This table gathers calculated values of volume per atom and c-axis Drude plasma energy for 11 crystals that contain zirconium. The calculations used PBEsol and were run in GPAW.

```json
[
  {"crystal": "Zr2Ag (I4/mmm)", "volume per atom (Å³)": 20.5, "c-axis Drude plasma energy (eV)": 4.550},
  {"crystal": "ZrAg (P4/nmm)", "volume per atom (Å³)": 19.3, "c-axis Drude plasma energy (eV)": 4.363},
  {"crystal": "ZrMoGe2 (R-3m)", "volume per atom (Å³)": 17.9, "c-axis Drude plasma energy (eV)": 2.515},
  {"crystal": "ZrHfAsC (P4/mmm)", "volume per atom (Å³)": 16.2, "c-axis Drude plasma energy (eV)": 5.607},
  {"crystal": "ZrWN (P3m1)", "volume per atom (Å³)": 13.7, "c-axis Drude plasma energy (eV)": 5.340},
  {"crystal": "ZrHf2C3 (P-3m1)", "volume per atom (Å³)": 12.4, "c-axis Drude plasma energy (eV)": 3.424},
  {"crystal": "ZrNb2C3 (P-3m1)", "volume per atom (Å³)": 11.5, "c-axis Drude plasma energy (eV)": 5.382},
  {"crystal": "ZrTa2C3 (P-3m1)", "volume per atom (Å³)": 11.5, "c-axis Drude plasma energy (eV)": 6.319},
  {"crystal": "Zr2VC3 (P-3m1)", "volume per atom (Å³)": 11.3, "c-axis Drude plasma energy (eV)": 4.071},
  {"crystal": "ZrAlC2 (R-3m)", "volume per atom (Å³)": 11.3, "c-axis Drude plasma energy (eV)": 5.175},
  {"crystal": "ZrVC2 (R-3m)", "volume per atom (Å³)": 10.7, "c-axis Drude plasma energy (eV)": 5.046}
]
```

At the two ends of the c-axis Drude plasma energy range sit ZrTa2C3, with 6.319 eV, and ZrMoGe2, with 2.515 eV. Here the c-axis Drude plasma energy and the volume per atom appear largely unrelated.